# Calculated maximum shift of a host atom, gap between filled and empty levels and defect formation energy for a set of oxygen interstitials

The maximum shift of a host atom, gap between filled and empty levels and defect formation energy of 6 oxygen interstitials were determined by PBEsol calculations in the unnamed plane-wave code and are presented below.

```
crystal    crystal structure                            defect  max. shift of a host atom (Å)  gap between filled and empty levels (eV)  defect formation energy (eV)
NaCoO2                  R-3m  O interstitial, cell of 29 atoms                          0.530                                      0.85                           1.8
AlGa2InO6                 R3  O interstitial, cell of 41 atoms                          0.684                                      2.10                           2.3
Te11Se                    C2  O interstitial, cell of 37 atoms                          0.426                                      0.26                          −0.4
Zn3AlInO6                R3m  O interstitial, cell of 34 atoms                          0.693                                      0.98                           1.7
LiCr3O8                 Pnnm  O interstitial, cell of 49 atoms                          0.362                                      0.46                           1.4
ZnSnAsP                   Cc  O interstitial, cell of 33 atoms                          0.542                                      0.40                          −1.5
```

The defect formation energy ranges from −1.5 eV for the O interstitial in ZnSnAsP to 2.3 eV for the O interstitial in AlGa2InO6. A higher defect formation energy is, for the most part, accompanied by a larger gap between filled and empty levels. This tendency is not without exceptions. Although the O interstitial in NaCoO2 has the higher defect formation energy (1.8 eV against 1.7 eV for the O interstitial in Zn3AlInO6), its gap between filled and empty levels of 0.85 eV is smaller than that of the O interstitial in Zn3AlInO6, 0.98 eV.